Table of density and lattice parameter c: crystals of space group I-42d that contain sulfur

The density and lattice parameter c of 10 crystals of space group I-42d that contain sulfur were computed with UPET 0.3.1, using PET-OMat-S+D3(BJ), and are shown in the following table.

```
crystal,density (g/cm³),c (Å)
CuBS2,4.189,8.9155
LiInS2,3.485,11.1401
LiBS2,2.386,8.0525
Cd2SeS,5.187,11.9649
AlAgS2,3.971,10.2645
AgGaS2,4.725,10.3698
Cd2TeS,5.394,12.3164
InAgS2,4.913,11.2417
CuInS2,4.816,11.0557
LiAlS2,2.126,10.1658
```

The lattice parameter c ranges from 8.0525 Å for LiBS2 to 12.3164 Å for Cd2TeS. Crystals with a larger lattice parameter c mostly have a higher density as well. One exception is LiInS2. Its lattice parameter c is larger than that of CuBS2 (11.1401 Å against 8.9155 Å), and still its density, at 3.485 g/cm³, is lower than that of CuBS2, at 4.189 g/cm³.